# Computed change in volume per atom and distance to the site's neighbours for point defects in crystals that contain aluminium

Here we look at 13 point defects in crystals that contain aluminium. For each one, PBEsol calculations in GPAW 26.7.0 gave the change in volume per atom and distance to the site's neighbours shown in the table.

```json
[
  {"crystal": "GaAlAs2", "crystal structure": "F-43m", "defect": "25% Sn", "change in volume (%)": 3.8, "mean distance to neighbours (Å)": 2.6316},
  {"crystal": "Li5AlAgSn", "crystal structure": "R3m", "defect": "Pb-doped, cell of 32 atoms", "change in volume (%)": 2.9, "mean distance to neighbours (Å)": 3.0977},
  {"crystal": "AlCoCu", "crystal structure": "P3m1", "defect": "25% Pt", "change in volume (%)": 2.3, "mean distance to neighbours (Å)": 2.6219},
  {"crystal": "AlGa2Sb2As", "crystal structure": "Cmc2_1", "defect": "25% Te", "change in volume (%)": 1.5, "mean distance to neighbours (Å)": 2.7388},
  {"crystal": "AlCu", "crystal structure": "NiAs type", "defect": "5.56% Au", "change in volume (%)": 1.5, "mean distance to neighbours (Å)": 2.7312},
  {"crystal": "AlGa2As3", "crystal structure": "Cm", "defect": "4.17% S", "change in volume (%)": 0.3, "mean distance to neighbours (Å)": 2.4766},
  {"crystal": "TiAl10Mo", "crystal structure": "P312", "defect": "Ge-doped, cell of 36 atoms", "change in volume (%)": 0.0, "mean distance to neighbours (Å)": 2.8075},
  {"crystal": "V2AlC", "crystal structure": "P6_3/mmc", "defect": "12.5% Zn", "change in volume (%)": -0.1, "mean distance to neighbours (Å)": 2.8027},
  {"crystal": "AlIn2AsP2", "crystal structure": "I-4m2", "defect": "Si-doped, cell of 30 atoms", "change in volume (%)": -0.2, "mean distance to neighbours (Å)": 2.5410},
  {"crystal": "Al2InP3", "crystal structure": "I-4m2", "defect": "Cd-doped, cell of 30 atoms", "change in volume (%)": -0.2, "mean distance to neighbours (Å)": 2.5114},
  {"crystal": "AlBAs2", "crystal structure": "P3m1", "defect": "Si-doped, cell of 36 atoms", "change in volume (%)": -0.6, "mean distance to neighbours (Å)": 2.3416},
  {"crystal": "Al2Ga3In2As7", "crystal structure": "Cm", "defect": "Ni-doped, cell of 28 atoms", "change in volume (%)": -1.7, "mean distance to neighbours (Å)": 2.2807},
  {"crystal": "AlAgSb4O12", "crystal structure": "P2/m", "defect": "25% Sn", "change in volume (%)": -1.9, "mean distance to neighbours (Å)": 2.0627}
]
```

The distance to the site's neighbours ranges from 2.0627 Å for AlAgSb4O12 with 25% Sn up to 3.0977 Å for Pb-doped Li5AlAgSn. Crystals with a larger change in volume per atom mostly have a larger distance to the site's neighbours as well. An exception is GaAlAs2 with 25% Sn: its change in volume per atom is larger than that of Ge-doped TiAl10Mo (3.8 % against 0.0 %), yet its distance to the site's neighbours is smaller (2.6316 Å against 2.8075 Å). AlCoCu with 25% Pt is another exception: its change in volume per atom is larger than that of V2AlC with 12.5% Zn (2.3 % against -0.1 %), yet its distance to the site's neighbours is smaller (2.6219 Å against 2.8027 Å).